Calculated values (PBEsol, the unnamed code) of the mean nearest-neighbour distance, shear modulus, maximum zone-centre phonon frequency without LO shift and bulk modulus for 10 crystals of space group Cmcm follow.

```json
[
  {"crystal": "InI", "mean nearest-neighbour distance (Å)": 3.20, "shear modulus (GPa)": 11, "max. phonon at Γ, no LO shift (cm⁻¹)": 88.10, "bulk modulus (GPa)": 21},
  {"crystal": "CsAg2I3", "mean nearest-neighbour distance (Å)": 2.98, "shear modulus (GPa)": 5, "max. phonon at Γ, no LO shift (cm⁻¹)": 153.42, "bulk modulus (GPa)": 11},
  {"crystal": "FeCo3Ge", "mean nearest-neighbour distance (Å)": 2.39, "shear modulus (GPa)": 90, "max. phonon at Γ, no LO shift (cm⁻¹)": 300.42, "bulk modulus (GPa)": 220},
  {"crystal": "ThRbCuS3", "mean nearest-neighbour distance (Å)": 2.56, "shear modulus (GPa)": 18, "max. phonon at Γ, no LO shift (cm⁻¹)": 339.35, "bulk modulus (GPa)": 34},
  {"crystal": "NaY2CuS4", "mean nearest-neighbour distance (Å)": 2.53, "shear modulus (GPa)": 32, "max. phonon at Γ, no LO shift (cm⁻¹)": 339.85, "bulk modulus (GPa)": 57},
  {"crystal": "ZrV2C", "mean nearest-neighbour distance (Å)": 2.26, "shear modulus (GPa)": 114, "max. phonon at Γ, no LO shift (cm⁻¹)": 510.05, "bulk modulus (GPa)": 207},
  {"crystal": "SrBiIO2", "mean nearest-neighbour distance (Å)": 2.53, "shear modulus (GPa)": 23, "max. phonon at Γ, no LO shift (cm⁻¹)": 522.06, "bulk modulus (GPa)": 41},
  {"crystal": "SrCuSeO", "mean nearest-neighbour distance (Å)": 2.16, "shear modulus (GPa)": 22, "max. phonon at Γ, no LO shift (cm⁻¹)": 524.45, "bulk modulus (GPa)": 51},
  {"crystal": "Ta2WC3", "mean nearest-neighbour distance (Å)": 2.20, "shear modulus (GPa)": 233, "max. phonon at Γ, no LO shift (cm⁻¹)": 665.14, "bulk modulus (GPa)": 360},
  {"crystal": "RbBF4", "mean nearest-neighbour distance (Å)": 1.64, "shear modulus (GPa)": 6, "max. phonon at Γ, no LO shift (cm⁻¹)": 1066.74, "bulk modulus (GPa)": 14}
]
```

The tendency is clear but not strict: a larger mean nearest-neighbour distance usually means a lower maximum zone-centre phonon frequency without LO shift. NaY2CuS4 and FeCo3Ge do not fit. The mean nearest-neighbour distance is larger for NaY2CuS4 (2.53 Å against 2.39 Å), while the maximum zone-centre phonon frequency without LO shift of NaY2CuS4 is higher (339.85 cm⁻¹ against 300.42 cm⁻¹). Mean nearest-neighbour distance ranges from 1.64 Å for RbBF4 to 3.20 Å for InI.